**Data set: mean nearest-neighbour distance, minimum direct gap and maximum zone-centre phonon frequency without LO shift of crystals that contain cadmium**

The table below collects the mean nearest-neighbour distance, minimum direct gap and maximum zone-centre phonon frequency without LO shift for 7 crystals that contain cadmium. Every value comes from a PBE+D4 calculation carried out in VASP.

| crystal | mean nearest-neighbour distance (Å) | minimum direct gap (eV) | max. phonon at Γ, no LO shift (cm⁻¹) |
|---|---|---|---|
| CdZnS2 (P3m1) | 2.384 | 1.40 | 324.84 |
| KCdF3 (cubic perovskite) | 2.408 | 4.57 | 420.50 |
| RbCdF3 (cubic perovskite) | 2.425 | 4.48 | 398.08 |
| CsCdF3 (cubic perovskite) | 2.455 | 4.24 | 358.42 |
| ZnCdSe2 (P3m1) | 2.507 | 0.70 | 209.34 |
| Cd2TeSe (P-4m2) | 2.706 | 0.49 | 170.75 |
| CaCdBr4 (P2/m) | 2.827 | 3.00 | 223.92 |

A larger minimum direct gap mostly goes together with a higher maximum zone-centre phonon frequency without LO shift in this set, with some exceptions. Set against CdZnS2, CaCdBr4 breaks the pattern: with 3.00 eV its minimum direct gap is larger than the 1.40 eV of CdZnS2, but with 223.92 cm⁻¹ its maximum zone-centre phonon frequency without LO shift is lower than the 324.84 cm⁻¹ of CdZnS2.